Surface energy and mean nearest-neighbour distance for films with (100) faces that contain antimony

Below are 19 films with (100) faces that contain antimony with their surface energy and mean nearest-neighbour distance. Each value was computed in SevenNet at the SevenNet-0 level.

| crystal | crystal structure | film | surface energy (J/m²) | mean nearest-neighbour distance (Å) |
|---|---|---|---|---|
| Ga2BSb2As(100) | Imm2 | 5.9 Å | 0.32 | 2.2794 |
| Ga5SbP4(100) | I-4m2 | 5.9 Å | 0.61 | 2.3797 |
| Al6SbAs2P3(100) | C2 | 6.0 Å | 0.72 | 2.3803 |
| LaCuSbO(100) | P4/nmm | 8.2 Å | 0.43 | 2.4188 |
| Ga3SbS4(100) | I4/mmm | 11.0 Å | -0.12 | 2.4458 |
| AlGa2SbAs2(100) | Imm2 | 8.3 Å | 0.48 | 2.4904 |
| KCo2SbAs(100) | I4mm | 5.7 Å | 0.76 | 2.4916 |
| Al2Ga3Sb2As3(100) | I-4m2 | 6.3 Å | 0.47 | 2.4977 |
| InNi2Sb(100) | Pmn2_1 | 5.7 Å | 0.86 | 2.5499 |
| Ga5Sb4As(100) | Imm2 | 8.7 Å | 0.38 | 2.5822 |
| Al2Ga3Sb4As(100) | Imm2 | 8.6 Å | 0.41 | 2.5986 |
| OsSb2(100) | Pnnm | 11.9 Å | 1.59 | 2.6113 |
| AlGa2Sb2As(100) | I-4m2 | 8.0 Å | 0.10 | 2.6963 |
| ZrGeSb(100) | P4/nmm | 9.5 Å | 1.08 | 2.8267 |
| LiLaSb2(100) | P4/nmm | 8.7 Å | 0.73 | 2.8731 |
| Sr2MgSb2(100) | Cmc2_1 | 4.7 Å | 0.56 | 2.9750 |
| LaSbTe(100) | P4/nmm | 10.9 Å | 0.62 | 3.1392 |
| La2Sb(100) | I4/mmm | 4.6 Å | 0.48 | 3.2158 |
| La4BiSb(100) | I4mm | 4.7 Å | 0.47 | 3.2354 |

Plotted against the mean nearest-neighbour distance, the surface energy shows no clear pattern.